Record of densities for crystals of two elements

Runs in the unnamed plane-wave code with PBE gave the densities of the 7 crystals of two elements listed in the table. Mean atomic mass was not a result of the runs. It was worked out from each formula.

```
crystal   structure  density (g/cm³)  mean atomic mass (u)
Pt2H3         Pm-3m             10.1                    79
TaSi2         P-6m2              8.0                    79
AuCl      CsCl type              9.6                   116
TiSi2          Cmcm              4.0                    35
MoH6          Fm-3m              4.4                    15
Be3Cd    Cu3Au type              5.0                    35
BeS        P4_2/ncm              2.0                    21
```

The highest density in the table was found for Pt2H3, at 10.1 g/cm³. The lowest density was that of BeS, at 2.0 g/cm³. A higher mean atomic mass tended to go with a higher density in this table.

Against this tendency, the density of AuCl (9.6 g/cm³) was lower than that of Pt2H3 (10.1 g/cm³), even though AuCl had the higher mean atomic mass (116 u against 79 u). AuCl had heavier atoms than Pt2H3 and was still less dense. This followed entirely from the larger volume per atom, 20.0 Å³ compared with 13.0 Å³, since density is mean atomic mass over volume per atom.